This table lists the maximum zone-centre phonon frequency without LO shift and mean nearest-neighbour distance of 9 crystals of space group P-62m, which I calculated with PET-OMat-S in UPET. Note on the mean atomic mass: it is derived from the formula, not from the calculations.

```
crystal,"max. phonon at Γ, no LO shift (cm⁻¹)",mean atomic mass (u),mean nearest-neighbour distance (Å)
Hf6Ga2W,192,154.9,2.83
FeAgP,306,64.9,2.49
Rb5CuSe3,160,80.9,3.00
Sc3Te3N,624,76.0,2.44
ZrHfSn,218,129.5,2.93
VPtSi,411,91.4,2.45
CoSiGe,302,53.2,2.43
Mn3Cu3AsP2,313,54.7,2.38
NbRuB,554,68.3,2.37
```

The maximum zone-centre phonon frequency without LO shift ranges from 160 cm⁻¹ for Rb5CuSe3 up to 624 cm⁻¹ for Sc3Te3N. The maximum zone-centre phonon frequency without LO shift and the mean nearest-neighbour distance tend to run against each other: where the maximum zone-centre phonon frequency without LO shift is higher, the mean nearest-neighbour distance is mostly smaller. Compare Sc3Te3N with Mn3Cu3AsP2. With 624 cm⁻¹ against 313 cm⁻¹, Sc3Te3N has a higher maximum zone-centre phonon frequency without LO shift, yet its mean nearest-neighbour distance of 2.44 Å is larger than the 2.38 Å of Mn3Cu3AsP2.